## Minimum direct gap and mean nearest-neighbour distance of crystals of space group Cc

VASP 6.6.1 calculations at the PBEsol level supplied the minimum direct gap and mean nearest-neighbour distance of the 11 crystals of space group Cc collected here.

| crystal | minimum direct gap (eV) | mean nearest-neighbour distance (Å) |
|---|---|---|
| SnSiO4 | 3.2 | 1.678 |
| BaBrClO6 | 4.2 | 1.715 |
| ZrSi2N4 | 1.9 | 1.765 |
| MgZn2O3 | 1.5 | 1.969 |
| ZnSiS3 | 2.5 | 2.138 |
| Na4SnO3 | 2.0 | 2.173 |
| Cu2GeS3 | 0.2 | 2.239 |
| Hg4SiS6 | 0.4 | 2.340 |
| AlInAsP | 1.2 | 2.438 |
| BiSbSe3 | 0.6 | 2.718 |
| AlIn2Sb3 | 0.2 | 2.720 |

Across the table, mean nearest-neighbour distances run from 1.678 Å for SnSiO4 to 2.720 Å for AlIn2Sb3. A larger minimum direct gap generally goes with a smaller mean nearest-neighbour distance here, although individual crystals may not follow it. BiSbSe3 and Cu2GeS3 do not fit the pattern. The minimum direct gap of BiSbSe3, 0.6 eV, is larger than that of Cu2GeS3, 0.2 eV, but its mean nearest-neighbour distance is larger: 2.718 Å versus 2.239 Å. Comparing ZnSiS3 with ZrSi2N4 gives one more exception. The larger minimum direct gap belongs to ZnSiS3, at 2.5 eV against 1.9 eV, but its mean nearest-neighbour distance of 2.138 Å is still larger than the 1.765 Å of ZrSi2N4.